The table below lists the density of states near the Fermi level and Fermi velocity of 15 crystals of two elements, calculated with PBE in FLEUR MaX-R8.1. The crystal structures were relaxed beforehand with r2SCAN. The mean atomic mass is derived from the formula alone and does not come from the calculations.

| crystal | structure | DOS within 0.2 eV of the Fermi level (states/eV per atom) | mean Fermi velocity (×10⁵ m/s) | mean atomic mass (u) |
|---|---|---|---|---|
| GeSn | R-3m | 0.2 | 5.19 | 95.67 |
| MgCu2 | I4/mmm | 0.3 | 9.92 | 50.47 |
| YP2 | P6/mmm | 0.4 | 9.45 | 50.28 |
| NbN | rock salt | 0.5 | 8.70 | 53.46 |
| AlW | Cmmm | 0.5 | 6.96 | 105.41 |
| PtSb | NiAs type | 0.5 | 7.37 | 158.42 |
| WMo | Cmmm | 0.5 | 7.67 | 139.90 |
| TiAl3 | Cu3Au type | 0.6 | 5.22 | 32.20 |
| GaSi | zinc blende | 0.6 | 7.63 | 48.90 |
| PdO | rock salt | 0.6 | 6.47 | 61.21 |
| V2H | C222 | 0.7 | 3.39 | 34.30 |
| BaLi2 | P6/mmm | 0.8 | 4.24 | 50.40 |
| NaS | CsCl type | 0.9 | 4.99 | 27.52 |
| TaRu | R-3m | 1.1 | 4.80 | 141.01 |
| AgMo | CsCl type | 1.4 | 3.94 | 101.91 |

The highest Fermi velocity in the table belongs to MgCu2, at 9.92 ×10⁵ m/s. The lowest belongs to V2H, at 3.39 ×10⁵ m/s. There is a general tendency for the Fermi velocity to be lower in crystals whose density of states near the Fermi level is higher. The tendency does not hold for GaSi and GeSn. Although the density of states near the Fermi level of GaSi is higher (0.6 states/eV per atom, compared with 0.2 states/eV per atom), its Fermi velocity of 7.63 ×10⁵ m/s is higher than the 5.19 ×10⁵ m/s of GeSn. The comparison of TaRu with V2H gives one more exception. TaRu has the higher density of states near the Fermi level (1.1 states/eV per atom, against 0.7 states/eV per atom for V2H), while its Fermi velocity of 4.80 ×10⁵ m/s is nonetheless higher than the 3.39 ×10⁵ m/s found for V2H.